Table of volume per atom, elastic constant C11, formation energy and minimum optical phonon frequency: crystals of space group Fm-3m

For 10 crystals of space group Fm-3m I calculated the volume per atom, elastic constant C11, formation energy and minimum optical phonon frequency with PET-OMat-S, using UPET 0.3.1. The results are in the table.

```
crystal    volume per atom (Å³)  C11 (GPa)  formation energy (eV/atom)  min. optical phonon at Γ (cm⁻¹)
InCu6Sn                    14.4      125.7                       0.036                             71.2
Ca6PbBiN2                  23.8      100.3                      −0.912                             67.7
Ni7W                       11.4      292.8                       0.008                             92.8
Mn8N                       10.6      242.5                      −0.161                            110.0
Ir7Sb                      15.1      446.2                       0.078                             70.8
Li6MnCl8                   18.5       42.5                      −1.832                             97.0
Li3Ag                      16.8       26.9                      −0.165                            162.4
ThGa12                     23.1       43.2                       0.106                            −80.1
Cd6Mo                      22.1      111.9                       0.131                             39.8
Sr2CoWS6                   21.0       60.6                      −0.856                           −136.1
```

Sorting by volume per atom roughly reverses the order by minimum optical phonon frequency, since larger volumes per atom tend to come with lower minimum optical phonon frequencies. I note Ca6PbBiN2 against Sr2CoWS6 as an exception: the volume per atom is 23.8 Å³ vs. 21.0 Å³, so the volume per atom of Ca6PbBiN2 is larger, while its minimum optical phonon frequency, 67.7 cm⁻¹, is higher than the −136.1 cm⁻¹ I get for Sr2CoWS6. Likewise, Li3Ag does not follow the trend when set against Ni7W: with 16.8 Å³ its volume per atom is larger than the 11.4 Å³ of Ni7W, and still its minimum optical phonon frequency is higher (162.4 cm⁻¹ vs. 92.8 cm⁻¹). I get the largest volume per atom for Ca6PbBiN2, at 23.8 Å³, and the smallest volume per atom for Mn8N, at 10.6 Å³. Where the table shows a phonon frequency below zero, the frequency is in fact imaginary, so the structure would not stay in this form.